# Point defects in crystals that contain silver compared by density of states near the Fermi level and substitution energy

The table lists the density of states near the Fermi level and substitution energy of 21 point defects in crystals that contain silver, all calculated with PBE in GPAW.

| crystal | crystal structure | defect | DOS within 0.4 eV of the Fermi level (states/eV per atom) | substitution energy (eV) |
|---|---|---|---|---|
| CuAgAs2Te2 | Pmn2_1 | P-doped, cell of 24 atoms | 0.3 | 0.371 |
| InAg | WC type | Au-doped, cell of 36 atoms | 0.3 | -0.247 |
| MgAg | CsCl type | In-doped, cell of 32 atoms | 0.3 | 0.309 |
| Ni2AgSn | Heusler | Li-doped, cell of 32 atoms | 0.6 | -0.746 |
| Li2AgSn | F-43m | Au-doped, cell of 32 atoms | 0.3 | -0.627 |
| Li3Ag3Sn2 | Pmm2 | In-doped, cell of 32 atoms | 0.3 | 0.199 |
| Ag | fcc | Zn-doped, cell of 27 atoms | 0.3 | -0.267 |
| AlAg6Sn | Pmm2 | Cd-doped, cell of 32 atoms | 0.3 | 0.090 |
| AgSnSe2 | R-3m | S-doped, cell of 28 atoms | 0.3 | 0.064 |
| Mg2CuAgAs2 | P-4m2 | Pb-doped, cell of 24 atoms | 0.2 | 1.312 |
| LiAg2Sn | Heusler | Cd-doped, cell of 32 atoms | 0.3 | 0.267 |
| LiAg2 | P-3m1 | Ga-doped, cell of 27 atoms | 0.3 | -0.152 |
| Ta2Ag2Te3S3 | Amm2 | Zn-doped, cell of 30 atoms | 0.2 | 0.028 |
| AgInTe2 | R3m | Cu-doped, cell of 28 atoms | 0.2 | -0.031 |
| AlNiCuAg | F-43m | Pb-doped, cell of 32 atoms | 0.4 | 1.949 |
| Ga4FeAgSe8 | C2 | Br-doped, cell of 28 atoms | 0.3 | -0.386 |
| InAgAu3 | P3m1 | Cd-doped, cell of 30 atoms | 0.4 | 0.165 |
| SrAg2Si2 | I4/mmm | Ge-doped, cell of 25 atoms | 0.3 | -0.095 |
| Al2NiCu2Ag | P4mm | Au-doped, cell of 24 atoms | 0.3 | 0.398 |
| Al5CoAg2 | P-3m1 | Ge-doped, cell of 32 atoms | 0.4 | 0.373 |
| Al3Ag | C2/m | Pb-doped, cell of 36 atoms | 0.4 | 1.100 |

We find the highest substitution energy for Pb-doped AlNiCuAg, at 1.949 eV, and the lowest substitution energy for Li-doped Ni2AgSn, at -0.746 eV. The density of states near the Fermi level does not follow the substitution energy in any clear way across these crystals. On average, the substitution energy is 1.008 eV for the 4 crystals that contain copper and 0.003 eV for the others. We treat the defects as neutral and take the pure elements as the source and sink of exchanged atoms.